The table below lists the longitudinal speed of sound, Debye temperature and volume per atom of 8 crystals that contain magnesium, all calculated with PET-OMat-S in UPET 0.3.1.

| crystal | structure | longitudinal speed of sound (km/s) | elastic Debye temperature (K) | volume per atom (Å³) |
|---|---|---|---|---|
| Sr7Mg | P-6m2 | 2.6 | 121.27 | 50.003 |
| KMgSb | P4/nmm | 3.6 | 217.80 | 32.623 |
| MgMnTeSe | Pmm2 | 3.8 | 190.66 | 29.519 |
| MgPbAsP | I2_12_12_1 | 3.7 | 208.97 | 28.603 |
| MgGa2Se4 | I-42m | 3.7 | 235.61 | 26.110 |
| MgMnTe2 | P-3m1 | 3.7 | 218.27 | 25.791 |
| Mg3CdSe2S2 | Cmm2 | 4.7 | 256.82 | 25.678 |
| MgSiN2 | P3m1 | 9.3 | 788.28 | 11.097 |

The Debye temperature and the volume per atom broadly move in opposite directions: the crystals with a higher Debye temperature are, for the most part, those with a smaller volume per atom. Compare KMgSb with MgMnTeSe: KMgSb has the higher Debye temperature, 217.80 K as against 190.66 K, and yet its volume per atom (32.623 Å³) is larger than that of MgMnTeSe (29.519 Å³). No crystal in the table exceeds the volume per atom of Sr7Mg, which is 50.003 Å³, and none falls below that of MgSiN2, which is 11.097 Å³. It should be borne in mind that such calculations cannot tell us whether every one of these crystals can be made. Some exist only on paper.